**Point defects in crystals that contain oxygen and their gap between filled and empty levels and maximum shift of a host atom**

This table presents the gap between filled and empty levels and maximum shift of a host atom of 8 point defects in crystals that contain oxygen. The values were computed with r2SCAN using VASP.

```json
[
  {"crystal": "Al2SiO5", "crystal structure": "Pnnm", "defect": "O vacancy (site 1 of 4), cell of 31 atoms", "gap between filled and empty levels (eV)": 4.6, "max. shift of a host atom (Å)": 0.3},
  {"crystal": "MgZn5O6", "crystal structure": "P3m1", "defect": "Mg-on-Zn antisite (site 5 of 5), cell of 36 atoms", "gap between filled and empty levels (eV)": 1.6, "max. shift of a host atom (Å)": 0.0},
  {"crystal": "Cu3AgO2", "crystal structure": "R-3m", "defect": "Ag-on-Cu antisite, cell of 24 atoms", "gap between filled and empty levels (eV)": 0.9, "max. shift of a host atom (Å)": 0.2},
  {"crystal": "Zr2HfTiO8", "crystal structure": "I-4", "defect": "Hf interstitial, cell of 25 atoms", "gap between filled and empty levels (eV)": 0.1, "max. shift of a host atom (Å)": 0.3},
  {"crystal": "TiZn2O4", "crystal structure": "P4_322", "defect": "Zn vacancy (6-fold site), cell of 27 atoms", "gap between filled and empty levels (eV)": 0.0, "max. shift of a host atom (Å)": 0.2},
  {"crystal": "Ba3Sr5Ti8O24", "crystal structure": "P4/mmm", "defect": "Sr vacancy (site 4 of 4), cell of 39 atoms", "gap between filled and empty levels (eV)": 0.0, "max. shift of a host atom (Å)": 0.1},
  {"crystal": "MgZn7O8", "crystal structure": "Cm", "defect": "Zn vacancy (site 1 of 5), cell of 31 atoms", "gap between filled and empty levels (eV)": 0.0, "max. shift of a host atom (Å)": 0.2},
  {"crystal": "NaNO2", "crystal structure": "Imm2", "defect": "Na interstitial, cell of 33 atoms", "gap between filled and empty levels (eV)": 0.0, "max. shift of a host atom (Å)": 0.4}
]
```

Those 3 crystals in the table that contain titanium average 0.0 eV in gap between filled and empty levels, while the others average 1.4 eV. Knowing the maximum shift of a host atom of a crystal in the table gives little indication of its gap between filled and empty levels.